We calculate the volumes per atom of 13 crystals of space group Cm that contain nitrogen with MACE-MPA-0+D3(BJ) in MACE 0.3.16, and the following table reports the results. The mean atomic mass does not come from the calculations. It follows directly from the formula.

```
crystal     volume per atom (Å³)  mean atomic mass (u)
ZrHfW2N4O4                  14.3                  63.1
ZrHfN2O                     12.0                  62.7
AlIn5P2N4                   17.2                  59.9
AlIn7N8                     15.0                  58.9
Ga2AsN                      16.3                  57.1
Ga3InN4                     12.4                  47.5
Y2Sc3InN6                   12.5                  42.6
AlGa4InN6                   11.9                  42.1
Y2Sc3GaN6                   12.1                  38.9
YAlGaN3                     12.7                  37.9
Y2Sc3AlN6                   11.9                  35.3
GaAlN2                      10.9                  31.2
GaAl3N4                     10.7                  25.8
```

- As a rule, though not without exception, the crystals with the larger volume per atom also show the higher mean atomic mass.
- YAlGaN3 and ZrHfN2O depart from the trend. With a volume per atom of 12.7 Å³, YAlGaN3 exceeds ZrHfN2O (12.0 Å³), yet the mean atomic mass of YAlGaN3, 37.9 u, is lower than that of ZrHfN2O, 62.7 u.
- Likewise, AlIn5P2N4 reaches a larger volume per atom than ZrHfW2N4O4 (17.2 Å³ versus 14.3 Å³) and still has a lower mean atomic mass, with 59.9 u against 63.1 u.
- We see a steady rise in the volume per atom when a single element moves down its group: Y2Sc3AlN6 11.9 Å³, Y2Sc3GaN6 12.1 Å³, Y2Sc3InN6 12.5 Å³.
- The volume per atom spans a range from 10.7 Å³ for GaAl3N4 to 17.2 Å³ for AlIn5P2N4.
- The volume per atom hardly separates ZrHfN2O from Y2Sc3GaN6 (12.0 Å³ against 12.1 Å³), but the mean atomic mass does: 62.7 u for ZrHfN2O, 38.9 u for Y2Sc3GaN6.